## Crystals of two elements: density, mean nearest-neighbour distance and minimum direct gap

Using RPBE+D3 as implemented in GPAW 26.7.0, the density, mean nearest-neighbour distance and minimum direct gap were calculated for 11 crystals of two elements. The results are shown below. The mean atomic mass is taken from the formula, not computed in the calculations.

```json
[
  {"crystal": "SiC", "structure": "zinc blende", "density (g/cm³)": 3.168, "mean atomic mass (u)": 20.05, "mean nearest-neighbour distance (Å)": 1.90, "minimum direct gap (eV)": 4.542},
  {"crystal": "Li3As", "structure": "P6_3/mmc", "density (g/cm³)": 2.572, "mean atomic mass (u)": 23.94, "mean nearest-neighbour distance (Å)": 2.51, "minimum direct gap (eV)": 2.011},
  {"crystal": "AlP", "structure": "R-3m", "density (g/cm³)": 2.271, "mean atomic mass (u)": 28.98, "mean nearest-neighbour distance (Å)": 2.31, "minimum direct gap (eV)": 0.803},
  {"crystal": "GeO2", "structure": "rutile", "density (g/cm³)": 5.941, "mean atomic mass (u)": 34.88, "mean nearest-neighbour distance (Å)": 1.90, "minimum direct gap (eV)": 1.215},
  {"crystal": "AgCl", "structure": "rock salt", "density (g/cm³)": 5.331, "mean atomic mass (u)": 71.66, "mean nearest-neighbour distance (Å)": 2.82, "minimum direct gap (eV)": 3.020},
  {"crystal": "ZnSe", "structure": "zinc blende", "density (g/cm³)": 5.254, "mean atomic mass (u)": 72.18, "mean nearest-neighbour distance (Å)": 2.46, "minimum direct gap (eV)": 1.445},
  {"crystal": "InP", "structure": "R-3m", "density (g/cm³)": 4.614, "mean atomic mass (u)": 72.90, "mean nearest-neighbour distance (Å)": 2.41, "minimum direct gap (eV)": 0.678},
  {"crystal": "AlSb", "structure": "zinc blende", "density (g/cm³)": 4.167, "mean atomic mass (u)": 74.37, "mean nearest-neighbour distance (Å)": 2.68, "minimum direct gap (eV)": 1.514},
  {"crystal": "ZnTe", "structure": "wurtzite", "density (g/cm³)": 5.566, "mean atomic mass (u)": 96.49, "mean nearest-neighbour distance (Å)": 2.65, "minimum direct gap (eV)": 1.368},
  {"crystal": "InSe", "structure": "P-6m2", "density (g/cm³)": 5.310, "mean atomic mass (u)": 96.90, "mean nearest-neighbour distance (Å)": 2.68, "minimum direct gap (eV)": 0.301},
  {"crystal": "InTe", "structure": "R3m", "density (g/cm³)": 5.496, "mean atomic mass (u)": 121.21, "mean nearest-neighbour distance (Å)": 2.83, "minimum direct gap (eV)": 0.256}
]
```

The largest minimum direct gap in the table is that of SiC, at 4.542 eV. At the other end stands InTe, with 0.256 eV. Crystals with a larger minimum direct gap mostly have a lower mean atomic mass. Check AlSb and AlP for yourself. AlSb has the larger minimum direct gap (1.514 eV, against 0.803 eV for AlP), yet its mean atomic mass (74.37 u) is higher than that of AlP (28.98 u). The 3 crystals that contain indium have a mean minimum direct gap of 0.412 eV. The others have a mean of 1.990 eV.